For 10 crystals that contain gallium, the volume per atom and minimum optical phonon frequency were computed with PBEsol+D3(BJ) in SIESTA 5.4.2. The table shows them. The mean atomic mass column comes from the formula, not from the calculations.

```
crystal             mean atomic mass (u)  volume per atom (Å³)  min. optical phonon at Γ (cm⁻¹)
GaHgSbS (R3m)                      106.0                26.057                             33.3
Ga4SbAsP2 (R3m)                     67.2                22.535                             40.1
GaInSbAs (Pmm2)                     95.3                28.059                             40.3
Ga3Sb2As (I-4m2)                    87.9                26.215                             46.8
AlGa2SbAs2 (I-4m2)                  73.0                24.420                             54.9
GaCuSe2 (I-42d)                     72.8                21.490                             55.2
Ga3AsPN (Imm2)                      54.8                17.456                             68.0
GaBSbP (R3m)                        58.3                18.821                             80.7
GaAlN2 (R3m)                        31.2                10.831                            173.4
Al2GaN3 (I-4m2)                     27.6                10.671                            208.1
```

The mean atomic mass and the minimum optical phonon frequency mostly run opposite: where the mean atomic mass is higher, the minimum optical phonon frequency tends to be lower. Compare Ga3Sb2As with Ga4SbAsP2: mean atomic mass 87.9 u against 67.2 u, minimum optical phonon frequency 46.8 cm⁻¹ against 40.1 cm⁻¹. The mean atomic mass of Ga3Sb2As is higher, and still its minimum optical phonon frequency is higher.